This table covers 6 crystals of space group Amm2. Listed are effective hole mass and band gap, calculated at the PBEsol level with CP2K. Crystal structures were relaxed beforehand with PBE.

\begin{tabular}{lrr}
\hline
crystal & hole mass (mₑ) & band gap (eV) \\
\hline
CsLuTi2O6 & 1.911 & 2.71 \\
NaLuTi2O6 & 1.598 & 2.43 \\
RbLuTi2O6 & 1.606 & 2.43 \\
KLuTi2O6 & 1.548 & 2.38 \\
ZrHfSn2Pb4O12 & 0.616 & 1.88 \\
Zr3HfS8 & 0.362 & 0.79 \\
\hline
\end{tabular}

Values of band gap range from 0.79 eV for Zr3HfS8 to 2.71 eV for CsLuTi2O6. In most pairs of crystals, the one with the larger band gap also has the larger effective hole mass. Band gap shows no steady trend down the group: NaLuTi2O6 2.43 eV, KLuTi2O6 2.38 eV, RbLuTi2O6 2.43 eV, CsLuTi2O6 2.71 eV.